# Results for point defects in crystals that contain zinc: gap between filled and empty levels and defect formation energy

The table below holds the gap between filled and empty levels and defect formation energy of 11 point defects in crystals that contain zinc, obtained from LDA calculations performed in CP2K 2026.2.

```json
[
  {"crystal": "ZnCd5Te3Se3", "crystal structure": "Cm", "defect": "Cd vacancy (site 1 of 5), cell of 35 atoms", "gap between filled and empty levels (eV)": 0.0, "defect formation energy (eV)": 2.5},
  {"crystal": "ZnHg2Te2S", "crystal structure": "Imm2", "defect": "Te-on-S antisite, cell of 30 atoms", "gap between filled and empty levels (eV)": 0.0, "defect formation energy (eV)": 0.4},
  {"crystal": "ZnGeP2", "crystal structure": "I-42d", "defect": "Ge vacancy, cell of 31 atoms", "gap between filled and empty levels (eV)": 0.0, "defect formation energy (eV)": 4.1},
  {"crystal": "ZnGeSb2", "crystal structure": "I-42d", "defect": "Sb vacancy, cell of 31 atoms", "gap between filled and empty levels (eV)": 0.0, "defect formation energy (eV)": 1.8},
  {"crystal": "ZnCd2SeS2", "crystal structure": "I-4m2", "defect": "Cd vacancy, cell of 29 atoms", "gap between filled and empty levels (eV)": 0.6, "defect formation energy (eV)": 3.1},
  {"crystal": "Zn5Cd5Te8S2", "crystal structure": "Cm", "defect": "Zn interstitial, cell of 41 atoms", "gap between filled and empty levels (eV)": 0.7, "defect formation energy (eV)": 1.3},
  {"crystal": "ZnCd3S4", "crystal structure": "Cm", "defect": "Zn-on-Cd antisite (site 1 of 3), cell of 32 atoms", "gap between filled and empty levels (eV)": 1.1, "defect formation energy (eV)": -0.5},
  {"crystal": "ZnS", "crystal structure": "zinc blende", "defect": "S vacancy, cell of 31 atoms", "gap between filled and empty levels (eV)": 2.4, "defect formation energy (eV)": 4.0},
  {"crystal": "Mg3Zn2O5", "crystal structure": "C2/m", "defect": "O vacancy (next to 3 Mg and 3 Zn), cell of 29 atoms", "gap between filled and empty levels (eV)": 2.6, "defect formation energy (eV)": 5.5},
  {"crystal": "ScZnAlO4", "crystal structure": "Imma", "defect": "Sc-on-Al antisite, cell of 28 atoms", "gap between filled and empty levels (eV)": 3.6, "defect formation energy (eV)": -1.1},
  {"crystal": "MgZnF4", "crystal structure": "Cmmm", "defect": "Zn-on-Mg antisite, cell of 24 atoms", "gap between filled and empty levels (eV)": 4.2, "defect formation energy (eV)": 3.6}
]
```

Crystals that contain tellurium, 3 in number, average 0.2 eV in gap between filled and empty levels, while the rest average 1.8 eV. Knowing the gap between filled and empty levels of a crystal in this table says little about its defect formation energy. Defect energies are referenced to the pure elements as reservoirs for exchanged atoms, and all defects are neutral.